# Calculated lattice parameter c and effective hole mass for crystals of space group P2/m that contain oxygen

The table lists lattice parameter c and effective hole mass for 6 crystals of space group P2/m that contain oxygen, all calculated at the PBE level with CP2K.

```
crystal,c (Å),hole mass (mₑ)
HfTi3O8,9.370,2.2
HfGeSn2O8,9.511,1.8
ZrSi2GeO8,9.006,1.7
LaScO3,6.356,1.5
TlCu7O4,7.005,1.3
Cu7AgO4,6.601,0.6
```

In general, effective hole mass and lattice parameter c go up together here, with a few departures. Compare HfTi3O8 with HfGeSn2O8. The effective hole mass of HfTi3O8 is 2.2 mₑ, that of HfGeSn2O8 1.8 mₑ, and yet the lattice parameter c of HfTi3O8 (9.370 Å) is smaller than that of HfGeSn2O8 (9.511 Å). The effective hole mass ranges from 0.6 mₑ for Cu7AgO4 to 2.2 mₑ for HfTi3O8.